## Calculated shear modulus, longitudinal speed of sound and Poisson's ratio of crystals that contain germanium

For 12 crystals that contain germanium, the table gives the shear modulus, longitudinal speed of sound and Poisson's ratio as MACE-MPA-0 calculations in MACE yield them.

| crystal | structure | shear modulus (GPa) | longitudinal speed of sound (km/s) | Poisson's ratio |
|---|---|---|---|---|
| CoPtGe2 | Pmn2_1 | 60 | 4.519 | 0.3180 |
| Ge3TeSeS | Cm | 16 | 3.218 | 0.2732 |
| ZnCdGeO4 | Pmma | 53 | 5.872 | 0.3308 |
| VAlMoGe3 | Cm | 101 | 6.232 | 0.2143 |
| MgCu2GeSe2S2 | C2 | 22 | 4.585 | 0.3428 |
| Mg2Zn2GeSn3O12 | R3 | 61 | 6.313 | 0.3214 |
| Si3GeSn2N8 | Cc | 67 | 7.278 | 0.3117 |
| CoNiSi2Ge2 | R3m | 49 | 5.831 | 0.3457 |
| ZrTiGe | P-62m | 79 | 6.140 | 0.2640 |
| GeO2 | I-42d | 19 | 3.926 | 0.2038 |
| Ni3PdGe4 | Cc | 46 | 4.716 | 0.3299 |
| Si3Ge3N8 | C2 | 117 | 8.939 | 0.2659 |

As a rule, the crystals with the higher longitudinal speed of sound also show the higher shear modulus. Compare Mg2Zn2GeSn3O12 with ZrTiGe: the longitudinal speed of sound of Mg2Zn2GeSn3O12, 6.313 km/s, exceeds that of ZrTiGe, 6.140 km/s, yet the shear modulus of Mg2Zn2GeSn3O12, 61 GPa, is lower than the 79 GPa of ZrTiGe. Averaged over the 3 crystals that contain silicon, the shear modulus comes to 78 GPa, compared with 51 GPa for the rest.

Whether all of these crystals can be made is a question that calculations of this kind do not answer, and some of them exist only on paper.